**Crystals of space group Fm-3m and their mean nearest-neighbour distance and density**

We calculated the mean nearest-neighbour distance and density of 9 crystals of space group Fm-3m. The method was SevenNet-0. The calculations ran in SevenNet 0.13.0. The mean atomic mass was not calculated. It is taken from the formula.

```
crystal     mean nearest-neighbour distance (Å)  mean atomic mass (u)  density (g/cm³)
W3Mo                                     2.7581                 161.9           16.642
KTi2BiO6                                 2.1239                  44.0            6.049
La2HfCuS6                                2.5603                  71.2            5.404
La2TiCuS6                                2.5233                  58.2            4.748
La2ZrCuS6                                2.5562                  62.5            4.708
Cs2InCuBr6                               2.9342                  92.4            4.689
LaCl3                                    3.0772                  61.3            4.539
Na3TlF6                                  2.3590                  38.7            3.852
K2SnBr6                                  2.9086                  75.1            3.550
```

As a rule, a higher mean atomic mass goes with a larger mean nearest-neighbour distance in this table. An exception is W3Mo. Its mean atomic mass of 161.9 u is higher than the 61.3 u of LaCl3. Its mean nearest-neighbour distance of 2.7581 Å is smaller than the 3.0772 Å of LaCl3.